All values below are calculated results, not measurements: transverse speed of sound, phonon-limited resistivity at 300 K and shear modulus of 8 crystals of three elements, obtained with PBEsol using the unnamed plane-wave code.

```json
[
  {"crystal": "LaAlGa (P-6m2)", "transverse speed of sound (km/s)": 3.1, "resistivity from phonons at 300 K (μΩ cm)": 43, "shear modulus (GPa)": 51},
  {"crystal": "PdPtSi2 (Pmc2_1)", "transverse speed of sound (km/s)": 2.7, "resistivity from phonons at 300 K (μΩ cm)": 20, "shear modulus (GPa)": 75},
  {"crystal": "Ti2SiN (R3m)", "transverse speed of sound (km/s)": 5.1, "resistivity from phonons at 300 K (μΩ cm)": 11, "shear modulus (GPa)": 124},
  {"crystal": "Ta2GaC (R3m)", "transverse speed of sound (km/s)": 3.1, "resistivity from phonons at 300 K (μΩ cm)": 16, "shear modulus (GPa)": 128},
  {"crystal": "TaW2Mo3 (P4/mmm)", "transverse speed of sound (km/s)": 3.0, "resistivity from phonons at 300 K (μΩ cm)": 5, "shear modulus (GPa)": 134},
  {"crystal": "NbWSi4 (P4/mmm)", "transverse speed of sound (km/s)": 4.7, "resistivity from phonons at 300 K (μΩ cm)": 16, "shear modulus (GPa)": 170},
  {"crystal": "NbMoN2 (Pnnm)", "transverse speed of sound (km/s)": 4.7, "resistivity from phonons at 300 K (μΩ cm)": 26, "shear modulus (GPa)": 199},
  {"crystal": "HfNb5N6 (P-6m2)", "transverse speed of sound (km/s)": 4.6, "resistivity from phonons at 300 K (μΩ cm)": 24, "shear modulus (GPa)": 203}
]
```

In this set, shear modulus does not follow phonon-limited resistivity at 300 K in any clear way.